Calculated values of the electron affinity, minimum direct gap and ionisation energy are reported for 15 films that contain gallium. All calculations were performed with GPAW 26.7.0 at the PBEsol level. The geometries used here were obtained from an earlier relaxation with LDA.

```
crystal          crystal structure    film  electron affinity (eV)  minimum direct gap (eV)  ionisation energy (eV)
LiGaO2(11-20)                 R-3m   8.7 Å                     3.2                     2.78                   5.911
Al2GaP3(11-20)                P3m1   3.8 Å                     3.7                     2.28                   5.794
GaAlP2(11-20)                 P3m1   7.6 Å                     4.0                     1.80                   5.716
Ga2AsP(11-20)                  R3m   7.8 Å                     4.2                     1.59                   5.165
GaInAsN(11-20)                 R3m   3.6 Å                     3.6                     1.58                   5.144
Ga3AlAs4(010)                   Cm   9.9 Å                     3.8                     1.54                   5.150
Ga2SbP(11-20)                  R3m   8.1 Å                     3.9                     1.29                   4.802
GaCuO2(10-10)             P6_3/mmc  12.7 Å                     4.1                     1.28                   4.978
GaInSbAs(11-20)               P3m1   8.5 Å                     3.9                     1.06                   4.893
GaInSb2(11-20)                 R3m   8.9 Å                     3.8                     1.03                   4.486
GaInN2(11-20)                 P3m1   6.6 Å                     4.5                     1.02                   5.508
GaTlSe2(100)                I4/mcm   3.9 Å                     4.4                     0.93                   5.319
Al3GaSbAs3(010)                 Cm  10.2 Å                     4.5                     0.92                   5.093
GaSb(110)              zinc blende  17.1 Å                     4.0                     0.70                   4.488
GaCu2BSe4(100)                 I-4  13.3 Å                     4.7                     0.50                   4.964
```

- The minimum direct gaps range from 0.50 eV for GaCu2BSe4(100) to 2.78 eV for LiGaO2(11-20).
- In most cases, the electron affinity is smaller where the minimum direct gap is larger.
- This tendency is not followed by Ga2AsP(11-20) and GaInSb2(11-20). Although the minimum direct gap of Ga2AsP(11-20) is larger (1.59 eV against 1.03 eV), its electron affinity of 4.2 eV is larger than the 3.8 eV of GaInSb2(11-20).
- The 5 crystals that contain antimony show a mean minimum direct gap of 1.00 eV, compared with 1.53 eV for the remaining ones.